For 8 films with (001) faces that contain oxygen, electron affinity and minimum direct gap were calculated with HSE03 in VASP and are tabulated below. All crystal structures had been relaxed with PBEsol prior to these calculations.

```json
[
  {"crystal": "ZrHfO4(001)", "crystal structure": "P2_1/c", "film": "5.4 Å", "electron affinity (eV)": 2.83, "minimum direct gap (eV)": 4.813},
  {"crystal": "MgO(001)", "crystal structure": "rock salt", "film": "10.5 Å", "electron affinity (eV)": 1.46, "minimum direct gap (eV)": 4.733},
  {"crystal": "HfO2(001)", "crystal structure": "rutile", "film": "4.8 Å", "electron affinity (eV)": 2.01, "minimum direct gap (eV)": 3.636},
  {"crystal": "SrO(001)", "crystal structure": "–", "film": "13 Å, Sr at the surface", "electron affinity (eV)": 1.13, "minimum direct gap (eV)": 3.268},
  {"crystal": "TiO2(001)", "crystal structure": "I4_1/amd", "film": "21.5 Å", "electron affinity (eV)": 4.38, "minimum direct gap (eV)": 2.932},
  {"crystal": "Sr3Cd2O5(001)", "crystal structure": "–", "film": "13 Å, Cd at the surface", "electron affinity (eV)": 4.84, "minimum direct gap (eV)": 2.004},
  {"crystal": "SnO2(001)", "crystal structure": "Pa-3", "film": "10.2 Å", "electron affinity (eV)": 6.51, "minimum direct gap (eV)": 1.727},
  {"crystal": "SnSiO4(001)", "crystal structure": "P-42_1m", "film": "11.9 Å", "electron affinity (eV)": 4.83, "minimum direct gap (eV)": 1.409}
]
```

Where the minimum direct gap is larger, the electron affinity is usually smaller. Compared with SrO(001), ZrHfO4(001) has a larger minimum direct gap, 4.813 eV against 3.268 eV, but a larger electron affinity, 2.83 eV against 1.13 eV.